## Table of longitudinal speed of sound, Poisson's ratio, elastic constant C44 and volume per atom for crystals that contain antimony

The following table contains calculated longitudinal speed of sound, Poisson's ratio, elastic constant C44 and volume per atom for 6 crystals that contain antimony. The calculations were done with PBE in GPAW.

| crystal | structure | longitudinal speed of sound (km/s) | Poisson's ratio | C44 (GPa) | volume per atom (Å³) |
|---|---|---|---|---|---|
| TaRuSb | half-Heusler | 4.890 | 0.324 | 72.02 | 19.681 |
| AlGa2Sb3 | I-4m2 | 4.196 | 0.243 | 36.65 | 30.014 |
| Al2BSb2As | P3m1 | 5.130 | 0.242 | 32.72 | 23.974 |
| GaAlSb2 | P3m1 | 4.259 | 0.253 | 22.17 | 29.981 |
| InSb | wurtzite | 3.417 | 0.282 | 15.94 | 36.088 |
| Cs2AgSbBr6 | Fm-3m | 2.664 | 0.340 | 7.07 | 36.775 |

In this set, the volume per atom is largest for Cs2AgSbBr6 and smallest for TaRuSb. In general, the longitudinal speed of sound is lower where the volume per atom is larger, though not in every case. The tendency does not hold for Al2BSb2As and TaRuSb. The volume per atom of Al2BSb2As is larger (23.974 Å³, against 19.681 Å³ for TaRuSb). Its longitudinal speed of sound is higher (5.130 km/s, against 4.890 km/s).